VASP calculations with HSE06 give the density, mean nearest-neighbour distance and minimum direct gap listed here for 9 crystals of space group Cmc2_1.

| crystal | density (g/cm³) | mean nearest-neighbour distance (Å) | minimum direct gap (eV) |
|---|---|---|---|
| Si2N2O | 2.80 | 1.66 | 6.6 |
| Mg2PN3 | 3.15 | 1.77 | 5.8 |
| Si3GeC2 | 3.82 | 1.99 | 2.2 |
| LaTaO4 | 7.76 | 2.02 | 5.1 |
| BaCaSnO4 | 5.66 | 2.16 | 4.5 |
| BaSnPbO4 | 7.71 | 2.16 | 4.4 |
| BaSrSnO4 | 6.19 | 2.19 | 4.5 |
| Ag2GeS3 | 4.71 | 2.31 | 1.9 |
| K2S3 | 2.07 | 2.51 | 2.6 |

The minimum direct gap and the mean nearest-neighbour distance tend to move in opposite directions: a larger minimum direct gap mostly comes with a smaller mean nearest-neighbour distance. An exception: BaSrSnO4 has a larger minimum direct gap than Si3GeC2 (4.5 eV against 2.2 eV), while its mean nearest-neighbour distance is larger (2.19 Å against 1.99 Å). Of all crystals here, Si2N2O has the largest minimum direct gap and Ag2GeS3 the smallest. The 5 crystals that contain oxygen have a mean minimum direct gap of 5.0 eV, the others one of 3.1 eV.